## Calculated effective hole mass, minimum direct gap and mean nearest-neighbour distance for crystals of space group R3

We use VASP 6.6.1 with PBEsol to calculate the effective hole mass, minimum direct gap and mean nearest-neighbour distance of 13 crystals of space group R3. The table shows the results. Unlike the other columns, the mean atomic mass is not a calculated result but follows from the formula.

```
crystal      mean atomic mass (u)  hole mass (mₑ)  minimum direct gap (eV)  mean nearest-neighbour distance (Å)
Li7TaO6                        23            1.14                     4.67                                 1.92
Ga3SbO6                        43            1.74                     2.02                                 1.98
KLiTaNbSe6                     79            0.70                     0.55                                 2.54
Hg2Ge2N3Cl3                    69            0.73                     0.38                                 2.13
Al2Te3                         87            0.42                     0.72                                 2.58
TiZn2SiO6                      30            2.24                     2.81                                 1.85
Na2VBiO6                       40            3.88                     1.15                                 2.00
AlGa5As6                       69            0.11                     0.57                                 2.45
MgZrCdGeO6                     40            2.00                     3.08                                 1.97
ScAlGa2Se6                     69            1.00                     0.83                                 2.53
NaLiTaNbSe6                    78            0.39                     0.40                                 2.52
LiTa2AuO6                      66            1.36                     1.65                                 1.99
In3SbO6                        56            1.81                     1.68                                 2.16
```

Al2Te3 has the largest mean nearest-neighbour distance in the table (2.58 Å), and TiZn2SiO6 has the smallest mean nearest-neighbour distance (1.85 Å). Most crystals follow one pattern here: the larger the mean nearest-neighbour distance, the higher the mean atomic mass.

The trend breaks for Na2VBiO6 and Ga3SbO6. Although the mean nearest-neighbour distance of Na2VBiO6 is larger (2.00 Å, compared with 1.98 Å for Ga3SbO6), the mean atomic mass of Na2VBiO6 is lower (40 u, compared with 43 u). The mean nearest-neighbour distance is almost the same for Na2VBiO6 (2.00 Å) and LiTa2AuO6 (1.99 Å). Their mean atomic masses, 40 u and 66 u, are clearly different.

Some of these crystals exist only on paper, and calculations like these do not reveal whether all of them can be made.